Effective electron mass and minimum direct gap of crystals of space group I4/mmm

The table holds 10 crystals of space group I4/mmm. It lists their effective electron mass and minimum direct gap. Quantum ESPRESSO was used to compute these with PBE.

| crystal | electron mass (mₑ) | minimum direct gap (eV) |
|---|---|---|
| Sc2SO2 | 4.6 | 2.31 |
| Ca3Br4F2 | 0.6 | 4.05 |
| La2MgO4 | 0.6 | 2.65 |
| Ta2PbAs2O9 | 0.5 | 1.93 |
| Li2MgTa2O7 | 0.5 | 2.78 |
| Ta2O5 | 0.4 | 1.74 |
| Zn2SiO4 | 0.3 | 2.25 |
| Sc5In2N7 | 0.3 | 0.29 |
| Pb3SeS2 | 0.1 | 0.44 |
| Mg4CBr4 | 0.1 | 0.90 |

Crystals with a larger minimum direct gap mostly have a larger effective electron mass as well. This is a tendency, not a strict rule. Compare Li2MgTa2O7 with Sc2SO2. The minimum direct gap is larger for Li2MgTa2O7, at 2.78 eV against 2.31 eV. The effective electron mass of Li2MgTa2O7, 0.5 mₑ, is nevertheless smaller than that of Sc2SO2, 4.6 mₑ.